# Table of crystals of space group Cmmm with computed density, volume per atom and formation energy

We computed density, volume per atom and formation energy with PBE in the unnamed code for 8 crystals of space group Cmmm, and the table gives the results. The mean atomic mass simply comes from the formula and is not an output of the calculations.

<table>
<tr><th>crystal</th><th>density (g/cm³)</th><th>mean atomic mass (u)</th><th>volume per atom (Å³)</th><th>formation energy (eV/atom)</th></tr>
<tr><td>NiCuF4</td><td>4.7</td><td>33.0</td><td>11.7</td><td>-1.59</td></tr>
<tr><td>ZrTi3S8</td><td>3.3</td><td>40.9</td><td>20.7</td><td>-1.24</td></tr>
<tr><td>Al5Co3Ni2</td><td>6.0</td><td>42.9</td><td>11.8</td><td>-0.61</td></tr>
<tr><td>Cu2AgF4</td><td>4.9</td><td>44.4</td><td>14.9</td><td>-1.14</td></tr>
<tr><td>WMoO6</td><td>5.1</td><td>47.0</td><td>15.3</td><td>-1.99</td></tr>
<tr><td>W2TeO9</td><td>5.8</td><td>53.3</td><td>15.1</td><td>-1.66</td></tr>
<tr><td>WMoS6</td><td>3.5</td><td>59.0</td><td>28.1</td><td>-0.06</td></tr>
<tr><td>WMoSe6</td><td>4.8</td><td>94.2</td><td>32.8</td><td>0.12</td></tr>
</table>

The volume per atom and the mean atomic mass tend to go up together: where the volume per atom is larger, the mean atomic mass is mostly higher as well. The tendency does not hold for ZrTi3S8 compared with Cu2AgF4. Although the volume per atom of ZrTi3S8 is larger, at 20.7 Å³ against 14.9 Å³, its mean atomic mass of 40.9 u is lower than the 44.4 u of Cu2AgF4. Here the volume per atom increases step by step as one element moves down its group: WMoO6 15.3 Å³, WMoS6 28.1 Å³, WMoSe6 32.8 Å³.